A table of volume per atom, band gap and net spin moment per atom for crystals of four elements

The table below lists the volume per atom, band gap and net spin moment per atom of 7 crystals of four elements, all calculated with HSE06 in the unnamed code.

```
crystal             volume per atom (Å³)  band gap (eV)  net moment per atom (μB)
KNaMnCl6 (P312)                    29.24            2.4                     0.333
Gd4BiSbO4 (P4/mmm)                 20.64            0.0                     2.800
MnCu2SiS4 (Pmn2_1)                 18.89            2.5                     0.625
BaYFe2O5 (P4/mmm)                  12.79            0.0                     1.000
SrYFe2O5 (P4/mmm)                  12.39            0.0                     1.000
CaYFe2O5 (P4/mmm)                  12.15            0.0                     1.000
Ba2RuBO6 (Fm-3m)                   11.20            1.6                     0.300
```

One trend stands out: when the band gap is larger, the net spin moment per atom is in most cases smaller. Not every pair follows it. Compare MnCu2SiS4 and Ba2RuBO6: the band gap of MnCu2SiS4 is 2.5 eV, that of Ba2RuBO6 is 1.6 eV, but for the net spin moment per atom we find 0.625 μB for MnCu2SiS4 and 0.300 μB for Ba2RuBO6, so the net spin moment per atom of MnCu2SiS4 is larger. The largest net spin moment per atom belongs to Gd4BiSbO4, at 2.800 μB. At the other end sits Ba2RuBO6, whose net spin moment per atom of 0.300 μB is the smallest in the table.